**Transverse speed of sound, Young's modulus, elastic constant C12 and minimum optical phonon frequency computed for crystals that contain carbon**

Table 1 gives calculated values of transverse speed of sound, Young's modulus, elastic constant C12 and minimum optical phonon frequency for 13 crystals that contain carbon. The calculations used MACE-MPA-0 and were run in MACE 0.3.16.

```
crystal            transverse speed of sound (km/s)  Young's modulus (GPa)  C12 (GPa)  min. optical phonon at Γ (cm⁻¹)
TiTaC2 (P4/mmm)                               4.781                    547      218.6                              192
Hf5CN4 (I4/m)                                 3.468                    413      175.1                              110
TiCrC2 (P4/mmm)                               5.277                    391      202.1                              192
NbVC (P4/nmm)                                 4.570                    373      224.0                              157
CrMoC2 (P4/mmm)                               3.915                    311      268.1                             -280
NbMnC2 (P6_3/mmc)                             3.976                    304      210.9                               91
TiNbC2 (P-3m1)                                4.373                    303      170.4                               85
Ta2NbSiC2 (I4mm)                              2.924                    226      187.8                               73
ZrTaAlC (P-6m2)                               3.286                    223       96.6                               57
Ti7TaC4 (R3m)                                 3.193                    158      116.2                              144
GePb4C3 (P-43m)                               1.712                     68       55.8                               64
GeSnPbC (P3m1)                                1.320                     36       54.4                               34
Ge2Sn5C3 (R3m)                                1.392                     33       61.2                               17
```

A mean minimum optical phonon frequency of 153 cm⁻¹ is found for the 4 crystals that contain titanium. The other crystals give a mean of 36 cm⁻¹. Crystals with a higher minimum optical phonon frequency tend to have a higher transverse speed of sound. The trend does not hold for Ta2NbSiC2 relative to CrMoC2. The minimum optical phonon frequency is higher for Ta2NbSiC2 (73 cm⁻¹) than for CrMoC2 (-280 cm⁻¹). The transverse speed of sound of Ta2NbSiC2 (2.924 km/s) is nonetheless lower than that of CrMoC2 (3.915 km/s).

Negative entries in the phonon table stand for imaginary frequencies. An imaginary frequency means that the structure is unstable in the form given.